For 6 crystals that contain sodium I calculated the elastic constant C44, shear modulus and density with LDA, using CP2K. The results are in the table.

```json
[
  {"crystal": "NaInI4 (P3m1)", "C44 (GPa)": 9.8, "shear modulus (GPa)": 4.50, "density (g/cm³)": 5.3},
  {"crystal": "NaInBr4 (P3m1)", "C44 (GPa)": 14.3, "shear modulus (GPa)": 9.94, "density (g/cm³)": 4.8},
  {"crystal": "Na3SbS4 (I-43m)", "C44 (GPa)": 8.5, "shear modulus (GPa)": 11.48, "density (g/cm³)": 3.1},
  {"crystal": "Na3AsS4 (I-43m)", "C44 (GPa)": 8.9, "shear modulus (GPa)": 12.20, "density (g/cm³)": 2.8},
  {"crystal": "Na2Te (antifluorite)", "C44 (GPa)": 12.7, "shear modulus (GPa)": 12.23, "density (g/cm³)": 3.2},
  {"crystal": "Na3PS4 (I-43m)", "C44 (GPa)": 11.6, "shear modulus (GPa)": 14.87, "density (g/cm³)": 2.4}
]
```

There was a general tendency for a higher shear modulus to go with a lower density. Na2Te and Na3SbS4 did not fit this. The shear modulus of Na2Te was higher (12.23 GPa against 11.48 GPa), but its density was higher, 3.2 g/cm³ against 3.1 g/cm³.

The lowest density belonged to Na3PS4 (2.4 g/cm³) and the highest density to NaInI4 (5.3 g/cm³). Down one group, the density increased at each step, as the series Na3PS4 2.4 g/cm³, Na3AsS4 2.8 g/cm³, Na3SbS4 3.1 g/cm³ showed.